Calculated values of mean nearest-neighbour distance, refractive index and band gap for crystals that contain beryllium

The table below lists the mean nearest-neighbour distance, refractive index and band gap of 8 crystals that contain beryllium, as they were calculated with PBE in the unnamed plane-wave code. The mean atomic mass listed in the table followed from the formula alone, not from the calculations.

| crystal | structure | mean nearest-neighbour distance (Å) | mean atomic mass (u) | long-wavelength refractive index | band gap (eV) |
|---|---|---|---|---|---|
| RbBe2BO3F2 | R32 | 1.622 | 22.3 | 1.48 | 5.91 |
| CsBe2BO3F2 | R32 | 1.639 | 27.5 | 1.51 | 5.92 |
| BeS | zinc blende | 2.111 | 20.5 | 2.29 | 3.15 |
| Be4SeS3 | P-43m | 2.135 | 26.4 | 2.33 | 2.66 |
| Be2SeS | P-4m2 | 2.157 | 32.3 | 2.37 | 2.52 |
| Be4Se3S | P-43m | 2.178 | 38.1 | 2.41 | 2.60 |
| BeSe | zinc blende | 2.242 | 44.0 | 2.45 | 2.67 |
| ZnBe3Se3S | R3m | 2.220 | 45.2 | 2.47 | 2.64 |

The refractive index ranged from 1.48 for RbBe2BO3F2 to 2.47 for ZnBe3Se3S. Crystals with a higher refractive index tended to have a larger mean nearest-neighbour distance as well.

An exception was found in ZnBe3Se3S and BeSe. Although the refractive index was higher for ZnBe3Se3S (2.47) than for BeSe (2.45), the mean nearest-neighbour distance of ZnBe3Se3S was smaller: 2.220 Å against 2.242 Å. Splitting the table into the 5 crystals that contain selenium and the rest gave mean values of the refractive index of 2.41 and 1.76, respectively.